### Data on effective electron mass and minimum direct gap for crystals of four elements

Using GPAW with revPBE, we calculated the effective electron mass and minimum direct gap of 9 crystals of four elements, and the results are collected in the table. Geometries come from an earlier relaxation with r2SCAN. The mean atomic mass needs no calculation beyond the formula itself.

```
crystal,structure,mean atomic mass (u),electron mass (mₑ),minimum direct gap (eV)
GeSnTeSe,R3m,99.48,0.303,0.5
MgPbSeS,Pmm2,85.63,0.616,1.9
Ga5SbAs3P,Cm,72.61,0.040,0.5
Tl6SiGeF14,Cmmm,72.41,0.486,3.6
Y3BiSe2O4,Amm2,69.76,0.929,2.2
Ag5PS4Cl2,Amm2,64.12,0.243,1.8
MgCdSeS,Pmm2,61.94,0.179,1.7
Cs2NaYCl6,Fm-3m,59.04,1.573,5.2
K5PS4Cl2,Amm2,35.47,0.591,3.1
```

As a rule, though not always, the entries with a larger effective electron mass also show a larger minimum direct gap. For MgPbSeS (effective electron mass 0.616 mₑ, minimum direct gap 1.9 eV) and Tl6SiGeF14 (effective electron mass 0.486 mₑ, minimum direct gap 3.6 eV), the tendency fails: the larger effective electron mass belongs to MgPbSeS, yet its minimum direct gap is smaller.